The following table gives the band gap and effective electron mass of 10 single layers, as calculated with PBE in CP2K. Structural relaxation had been carried out separately, with r2SCAN+D3(BJ), prior to these calculations.

| crystal | band gap (eV) | electron mass (mₑ) |
|---|---|---|
| WMo2Se3S3 | 1.61 | 0.46 |
| W3SeS5 | 1.82 | 0.31 |
| Hf2TiS6 | 0.67 | 0.49 |
| WMoS4 | 1.71 | 0.38 |
| Zr2HfSe6 | 0.60 | 0.36 |
| CdMoTeO6 | 3.32 | 1.06 |
| WMoSeS3 | 1.72 | 0.40 |
| W2TeSe3 | 1.45 | 0.40 |
| WMoSe2S2 | 1.62 | 0.40 |
| W2MoS6 | 1.66 | 0.35 |

Among these crystals, Zr2HfSe6 had the smallest band gap (0.60 eV) and CdMoTeO6 the largest (3.32 eV). Within this set of crystals, the band gap and the effective electron mass showed no clear connection. A mean band gap of 1.94 eV was found for the 6 crystals that contain molybdenum, and one of 1.14 eV for the rest.